This table brings together 11 films with (10-10) faces that contain nitrogen and reports their minimum direct gap and mean nearest-neighbour distance, which we compute with PBE in Quantum ESPRESSO.

<table>
<tr><th>crystal</th><th>crystal structure</th><th>film</th><th>minimum direct gap (eV)</th><th>mean nearest-neighbour distance (Å)</th></tr>
<tr><td>Sc2InN3(10-10)</td><td>P-3m1</td><td>11.2 Å</td><td>0.4</td><td>2.136</td></tr>
<tr><td>ScInN2(10-10)</td><td>R-3m</td><td>3.8 Å</td><td>0.4</td><td>2.133</td></tr>
<tr><td>InN(10-10)</td><td>wurtzite</td><td>9.3 Å</td><td>0.3</td><td>2.113</td></tr>
<tr><td>Sc2GaN3(10-10)</td><td>P-3m1</td><td>10.9 Å</td><td>1.3</td><td>2.064</td></tr>
<tr><td>Sc2AlN3(10-10)</td><td>P-3m1</td><td>8.1 Å</td><td>0.9</td><td>2.008</td></tr>
<tr><td>ScAl2N3(10-10)</td><td>P-3m1</td><td>9.1 Å</td><td>1.5</td><td>1.974</td></tr>
<tr><td>YAl2N3(10-10)</td><td>P-3m1</td><td>13.4 Å</td><td>0.2</td><td>1.952</td></tr>
<tr><td>GaN(10-10)</td><td>wurtzite</td><td>13.9 Å</td><td>1.5</td><td>1.923</td></tr>
<tr><td>Al3GaIn2N6(10-10)</td><td>P31m</td><td>9.9 Å</td><td>1.3</td><td>1.918</td></tr>
<tr><td>AlN(10-10)</td><td>wurtzite</td><td>13.6 Å</td><td>2.8</td><td>1.861</td></tr>
<tr><td>BN(10-10)</td><td>wurtzite</td><td>11.1 Å</td><td>4.7</td><td>1.515</td></tr>
</table>

Of all entries, BN(10-10) shows the largest minimum direct gap (4.7 eV), while YAl2N3(10-10) shows the smallest (0.2 eV). The table shows a tendency for the mean nearest-neighbour distance to decrease as the minimum direct gap increases. Compare Sc2GaN3(10-10) with YAl2N3(10-10): the minimum direct gap of Sc2GaN3(10-10), 1.3 eV, exceeds that of YAl2N3(10-10), 0.2 eV, yet the mean nearest-neighbour distance of Sc2GaN3(10-10), 2.064 Å, is larger than the 1.952 Å of YAl2N3(10-10). A mean minimum direct gap of 0.6 eV characterizes the 4 crystals that contain indium, while the remaining crystals average 1.8 eV.